# Maximum atomic spin moment, maximum gap near the Fermi level and distance to the site's neighbours of point defects in crystals that contain carbon

The maximum atomic spin moment, maximum gap near the Fermi level and distance to the site's neighbours shown here for 12 point defects in crystals that contain carbon were not measured but calculated, with r2SCAN as implemented in the unnamed code.

```json
[
  {"crystal": "Cd2AgCCl", "crystal structure": "P4mm", "defect": "Ni-doped, cell of 30 atoms", "max. spin moment of an atom (μB)": 0.80, "max. gap near the Fermi level (eV)": 0.4, "mean distance to neighbours (Å)": 1.909},
  {"crystal": "SiC", "crystal structure": "R3m", "defect": "3.12% Li", "max. spin moment of an atom (μB)": 0.43, "max. gap near the Fermi level (eV)": 0.4, "mean distance to neighbours (Å)": 2.091},
  {"crystal": "SnC", "crystal structure": "P6_3mc", "defect": "25% V, +0.8% biaxial strain in the (0001) plane", "max. spin moment of an atom (μB)": 0.93, "max. gap near the Fermi level (eV)": 0.5, "mean distance to neighbours (Å)": 2.067},
  {"crystal": "TiSiC2", "crystal structure": "P3m1", "defect": "P-doped, cell of 48 atoms", "max. spin moment of an atom (μB)": 0.11, "max. gap near the Fermi level (eV)": 0.7, "mean distance to neighbours (Å)": 2.301},
  {"crystal": "Si4GeSnC4", "crystal structure": "I-4", "defect": "Ga-doped, cell of 40 atoms", "max. spin moment of an atom (μB)": 0.11, "max. gap near the Fermi level (eV)": 0.9, "mean distance to neighbours (Å)": 2.286},
  {"crystal": "CuCSN", "crystal structure": "R3m", "defect": "Al-doped, cell of 52 atoms", "max. spin moment of an atom (μB)": 0.47, "max. gap near the Fermi level (eV)": 0.9, "mean distance to neighbours (Å)": 1.723},
  {"crystal": "Y2C3N6", "crystal structure": "C2/m", "defect": "Se-doped, cell of 33 atoms", "max. spin moment of an atom (μB)": 0.12, "max. gap near the Fermi level (eV)": 1.1, "mean distance to neighbours (Å)": 1.795},
  {"crystal": "CuBC4N4", "crystal structure": "P-43m", "defect": "Co-doped, cell of 40 atoms", "max. spin moment of an atom (μB)": 1.98, "max. gap near the Fermi level (eV)": 1.8, "mean distance to neighbours (Å)": 1.905},
  {"crystal": "CN", "crystal structure": "Pnnm", "defect": "Ga-doped, cell of 64 atoms", "max. spin moment of an atom (μB)": 0.16, "max. gap near the Fermi level (eV)": 2.9, "mean distance to neighbours (Å)": 1.777},
  {"crystal": "MgCN2", "crystal structure": "R-3m", "defect": "Se-doped, cell of 64 atoms", "max. spin moment of an atom (μB)": 0.19, "max. gap near the Fermi level (eV)": 3.3, "mean distance to neighbours (Å)": 1.721},
  {"crystal": "K2CO3", "crystal structure": "C2/c", "defect": "8.33% B", "max. spin moment of an atom (μB)": 0.22, "max. gap near the Fermi level (eV)": 4.2, "mean distance to neighbours (Å)": 1.358},
  {"crystal": "CaZnC2O6", "crystal structure": "R-3", "defect": "Al-doped, cell of 40 atoms", "max. spin moment of an atom (μB)": 0.16, "max. gap near the Fermi level (eV)": 4.4, "mean distance to neighbours (Å)": 1.760}
]
```

Among the crystals in the table, 3 contain silicon. Their mean maximum gap near the Fermi level was 0.7 eV, while that of the others was 2.2 eV. Crystals with a larger maximum gap near the Fermi level generally had a smaller distance to the site's neighbours.

This did not hold for Ga-doped Si4GeSnC4 and Ni-doped Cd2AgCCl. The maximum gap near the Fermi level of Ga-doped Si4GeSnC4, 0.9 eV, exceeded that of Ni-doped Cd2AgCCl, 0.4 eV, but the distance to the site's neighbours of Ga-doped Si4GeSnC4 was larger, at 2.286 Å against 1.909 Å. Co-doped CuBC4N4 and Al-doped CuCSN also departed from the tendency: the maximum gap near the Fermi level of Co-doped CuBC4N4 was larger (1.8 eV compared with 0.9 eV), but its distance to the site's neighbours (1.905 Å) was larger than the distance to the site's neighbours of Al-doped CuCSN (1.723 Å).